Calculated density, mean nearest-neighbour distance and density of states near the Fermi level of crystals that contain arsenic

Here we give the density, mean nearest-neighbour distance and density of states near the Fermi level of 10 crystals that contain arsenic. The values come from PBEsol calculations in CP2K.

```
crystal             density (g/cm³)  mean nearest-neighbour distance (Å)  DOS within 0.2 eV of the Fermi level (states/eV per atom)
LiAs (P4/mmm)                  4.26                                 2.82                                                        0.3
RuAs (wurtzite)                7.16                                 2.36                                                        0.6
CoPdAsP (Pmm2)                 7.80                                 2.35                                                        0.6
WAs2 (P6_222)                 11.42                                 2.71                                                        0.5
CoAs (Pnma)                    8.51                                 2.29                                                        0.6
Y2TaAs3O (Immm)                6.80                                 2.46                                                        0.2
CoAs (NiAs type)               8.27                                 2.39                                                        0.6
Sr2NbAsO6 (P4/mmm)             5.45                                 2.15                                                        0.1
RuAs (Pnma)                    9.58                                 2.47                                                        0.7
NbSiAs (P4/nmm)                6.72                                 2.61                                                        0.2
```

Of all crystals here, RuAs (Pnma) has the highest density of states near the Fermi level. Its value is 0.7 states/eV per atom. The lowest density of states near the Fermi level belongs to Sr2NbAsO6, with 0.1 states/eV per atom. The table shows a trend. When the density of states near the Fermi level is higher, the density is mostly higher too. Among the departures from this tendency is RuAs (wurtzite). Its density of states near the Fermi level of 0.6 states/eV per atom exceeds the 0.5 states/eV per atom of WAs2, whereas its density (7.16 g/cm³) is lower than the 11.42 g/cm³ found for WAs2. Group the crystals that contain cobalt. There are 3 of them, with a mean density of states near the Fermi level of 0.6 states/eV per atom. The others average 0.4 states/eV per atom.